### Calculated distance to the site's neighbours and density of states near the Fermi level for point defects in crystals that contain oxygen

The table below lists the distance to the site's neighbours and density of states near the Fermi level of 10 point defects in crystals that contain oxygen, all calculated with r2SCAN in the unnamed code.

```
crystal	crystal structure	defect	mean distance to neighbours (Å)	DOS within 0.4 eV of the Fermi level (states/eV per atom)
PbO2	Pnma	Ga-doped, cell of 24 atoms	2.1917	0.71
SrCaRu2O6	Amm2	P-doped, cell of 30 atoms	2.0214	0.63
Zr3O	P6_322	F-doped, cell of 24 atoms	2.3562	0.62
RuO2	rutile	12.5% Co	1.9181	0.58
IrO2	P4_2/mnm	Sr-doped, cell of 24 atoms	2.2747	0.55
CoPtO2	R-3m	Cl-doped, cell of 28 atoms	2.1033	0.39
CuSn3O4	–	12.5% As, sheet	2.2702	0.38
Ba2CuO3	Immm	16.7% N	1.8538	0.28
Ba2TiRuO6	P4/mmm	Cs-doped, cell of 30 atoms	2.8964	0.17
CaCuO2	P4/mmm	F-doped, cell of 32 atoms	2.0118	0.16
```

The highest density of states near the Fermi level in this set belongs to Ga-doped PbO2 (0.71 states/eV per atom). The lowest belongs to F-doped CaCuO2 (0.16 states/eV per atom). The distance to the site's neighbours does not follow the density of states near the Fermi level in any obvious pattern within this set. If you split the table, the 3 crystals that contain copper come to a mean density of states near the Fermi level of 0.27 states/eV per atom, compared with 0.52 states/eV per atom for the rest.